## Crystals of space group P6_3/mmc: volume per atom and shear modulus

The table below lists the volume per atom and shear modulus of 7 crystals of space group P6_3/mmc, as calculated with r2SCAN+D3(BJ) in the unnamed plane-wave code.

| crystal | volume per atom (Å³) | shear modulus (GPa) |
|---|---|---|
| Cu3Sn | 13.7 | 51.68 |
| MoS2 | 17.9 | 41.24 |
| MoSe2 | 20.5 | 36.10 |
| WSe2 | 20.5 | 39.33 |
| TaSe2 | 22.3 | 26.81 |
| NbSe2 | 22.3 | 22.86 |
| NbTe2 | 27.2 | 20.67 |

Of all the entries, Cu3Sn shows the highest shear modulus (51.68 GPa) and NbTe2 the lowest (20.67 GPa). A larger volume per atom is usually accompanied by a lower shear modulus in this table.